# Computed formation energy and mean nearest-neighbour distance of crystals that contain copper

We calculated the formation energy and mean nearest-neighbour distance of 14 crystals that contain copper. The method was PBEsol, and the program was VASP. The results are in the table. We did not calculate the mean atomic mass. We read it off the chemical formula.

| crystal | formation energy (eV/atom) | mean nearest-neighbour distance (Å) | mean atomic mass (u) |
|---|---|---|---|
| CuRu (P4/mmm) | 0.399 | 2.53 | 82.31 |
| Al2Co2NiCu (P-4m2) | 0.183 | 2.34 | 49.01 |
| CoCuSn (P6_3/mmc) | 0.115 | 2.52 | 80.40 |
| In2CuAg3Au2 (Pmm2) | 0.029 | 2.78 | 126.34 |
| CuPtMo6 (Pm-3) | -0.003 | 2.50 | 104.29 |
| Cu4Hg2GeSnTe8 (Amm2) | -0.099 | 2.60 | 116.72 |
| InCuPd (P-6m2) | -0.243 | 2.59 | 94.93 |
| CuPdSn2 (R3) | -0.310 | 2.62 | 101.85 |
| Ti2Al5CoCuIr (Pm) | -0.488 | 2.54 | 54.53 |
| NaCu7O4 (C2/m) | -0.530 | 1.85 | 44.32 |
| Nb3Cu2TeS6 (Amm2) | -0.865 | 2.37 | 60.48 |
| MgCu4O5 (I-4) | -0.892 | 1.93 | 35.85 |
| Cs2AlCuCl6 (Fm-3m) | -1.538 | 2.61 | 56.90 |
| AlCuPt2F12 (P-1) | -1.861 | 1.89 | 44.29 |

The largest mean nearest-neighbour distance belonged to In2CuAg3Au2. It came to 2.78 Å. The smallest belonged to NaCu7O4, at 1.85 Å. A larger mean nearest-neighbour distance generally went with a higher mean atomic mass. This was a tendency, not a strict rule.

The tendency failed for Cs2AlCuCl6 and CuPtMo6. Cs2AlCuCl6 had a larger mean nearest-neighbour distance (2.61 Å against 2.50 Å). But its mean atomic mass of 56.90 u was lower than the 104.29 u of CuPtMo6. Compare InCuPd with Cs2AlCuCl6. Their mean nearest-neighbour distance values were close, 2.59 Å and 2.61 Å. Their mean atomic mass values, 94.93 u and 56.90 u, were clearly apart.